For this report I calculated the mean nearest-neighbour distance, longitudinal speed of sound and Poisson's ratio of 9 crystals that contain niobium, using SevenNet-0 in SevenNet, and the results are gathered in the table below.

```
crystal,structure,mean nearest-neighbour distance (Å),longitudinal speed of sound (km/s),Poisson's ratio
TiNbO4,P2_1,1.96,5.87,0.2974
TaNb5As2P4,Imm2,2.55,5.84,0.3410
TaNbO4,P2_1/c,2.03,6.26,0.3582
Hf3NbO8,Amm2,2.05,4.90,0.3747
HfTa2Nb4N7,C2/m,2.19,6.36,0.3587
Ca2NbSnO6,P4/mmm,2.20,6.88,0.3241
TiNbAlC,P-6m2,2.34,6.52,0.3291
LiNbS2,P-6m2,2.51,4.53,0.3650
TaNbW2,F-43m,2.81,4.59,0.4292
```

The Poisson's ratio ranges from 0.2974 for TiNbO4 up to 0.4292 for TaNbW2. Broadly speaking, the longitudinal speed of sound falls as the Poisson's ratio rises, though there are some exceptions. HfTa2Nb4N7 goes against this. Its Poisson's ratio is higher than that of TiNbO4 (0.3587 against 0.2974), yet its longitudinal speed of sound is higher (6.36 km/s against 5.87 km/s). Taking the 4 crystals that contain tantalum on their own gives a mean Poisson's ratio of 0.3718, while the rest of the table averages 0.3381.